## Calculated density of states near the Fermi level and work function of sheets that contain sulfur

Values: density of states near the Fermi level and work function of 10 sheets that contain sulfur, obtained from PBE calculations run in SIESTA 5.4.2. Structures: relaxed with PBE+D3(BJ) before these calculations.

<table>
<tr><th>crystal</th><th>form</th><th>DOS within 0.2 eV of the Fermi level (states/eV per atom)</th><th>work function (eV)</th></tr>
<tr><td>NbMoS4</td><td>single layer</td><td>0.53</td><td>6.052</td></tr>
<tr><td>HfVS4</td><td>2 layers</td><td>0.44</td><td>5.860</td></tr>
<tr><td>NbS2</td><td>single layer</td><td>0.87</td><td>6.054</td></tr>
<tr><td>HfNb3S8</td><td>single layer</td><td>0.42</td><td>5.422</td></tr>
<tr><td>ZrMoS4</td><td>single layer</td><td>0.59</td><td>6.054</td></tr>
<tr><td>NbWS4</td><td>2 layers</td><td>0.37</td><td>5.766</td></tr>
<tr><td>TaNbSe2S2</td><td>2 layers</td><td>0.51</td><td>5.001</td></tr>
<tr><td>VSnSeS3</td><td>single layer</td><td>0.47</td><td>5.679</td></tr>
<tr><td>ZrHfNbS6</td><td>2 layers</td><td>0.34</td><td>5.495</td></tr>
<tr><td>TaS2</td><td>3 layers</td><td>0.61</td><td>5.894</td></tr>
</table>

The work function hardly separates NbMoS4 (6.052 eV) from NbS2 (6.054 eV), but the density of states near the Fermi level does: 0.53 states/eV per atom against 0.87 states/eV per atom. Crystals with a larger work function mostly have a higher density of states near the Fermi level as well. The trend fails for NbWS4 against TaNbSe2S2. With the larger work function (5.766 eV against 5.001 eV), NbWS4 has the lower density of states near the Fermi level (0.37 states/eV per atom against 0.51 states/eV per atom).